**Crystals that contain copper: Fermi velocity, degree of spin polarisation near the Fermi level and maximum atomic spin moment**

Listed here are Fermi velocity, degree of spin polarisation near the Fermi level and maximum atomic spin moment for 8 crystals that contain copper. They were obtained from calculations with FLEUR at the PW91 level. The crystal structures had been relaxed with PBE before these calculations.

| crystal | mean Fermi velocity (×10⁵ m/s) | degree of spin polarisation (%) | max. spin moment of an atom (μB) |
|---|---|---|---|
| Al2CoCu (P4/mmm) | 5.472 | 1.36 | 0.5 |
| MnAl2Cu (P4/mmm) | 4.582 | 4.40 | 2.2 |
| MnFeNiCu (Pmmm) | 3.173 | 14.68 | 3.0 |
| NiCu (C2/m) | 2.376 | 42.41 | 0.2 |
| AlCo2Cu (P3m1) | 2.703 | 57.37 | 1.8 |
| CoCu (WC type) | 3.302 | 65.28 | 1.7 |
| Co3Cu (R-3m) | 3.010 | 67.87 | 1.7 |
| Co3Cu (Cu3Au type) | 3.002 | 72.41 | 1.7 |

At the upper end of the maximum atomic spin moment range is MnFeNiCu with 3.0 μB. At the lower end is NiCu with 0.2 μB. No clear relation between the Fermi velocity and the maximum atomic spin moment is apparent in this table.